Table 1 gives calculated values of Young's modulus and formation energy for 14 crystals that contain nickel. The calculations used PET-OMat-S and were run in UPET 0.3.1.

| crystal | structure | Young's modulus (GPa) | formation energy (eV/atom) |
|---|---|---|---|
| Mn3Ni2Pd | P2/m | 94.7 | -0.075 |
| In2Ni3Ag3 | Pm | 77.5 | 0.047 |
| Zn2Ni3Sn2 | C2/m | 74.6 | -0.141 |
| Al3NiAg3 | Cm | 80.3 | -0.186 |
| Ni2Cu3 | Immm | 181.9 | 0.013 |
| MnFeNi2Pt4 | I4/mmm | 225.7 | -0.270 |
| CoNi2RhRu | Cm | 264.5 | 0.082 |
| Zr2HfAl3Ni3 | Amm2 | 153.2 | -0.648 |
| Ni2Pt4Si3 | Amm2 | 147.8 | -0.629 |
| Ni5AuSn2 | Amm2 | 140.1 | -0.111 |
| Ni3Pd2 | Immm | 165.5 | 0.034 |
| Fe4CoNi | Pm | 194.0 | -0.001 |
| Hf2TiNiSi8 | Pm | 151.2 | -0.383 |
| VNiPd | Imm2 | 185.1 | -0.222 |

The formation energy varies without a clear dependence on the Young's modulus. CoNi2RhRu shows the highest Young's modulus in the table, with 264.5 GPa. Zn2Ni3Sn2 lies at the other end, with 74.6 GPa.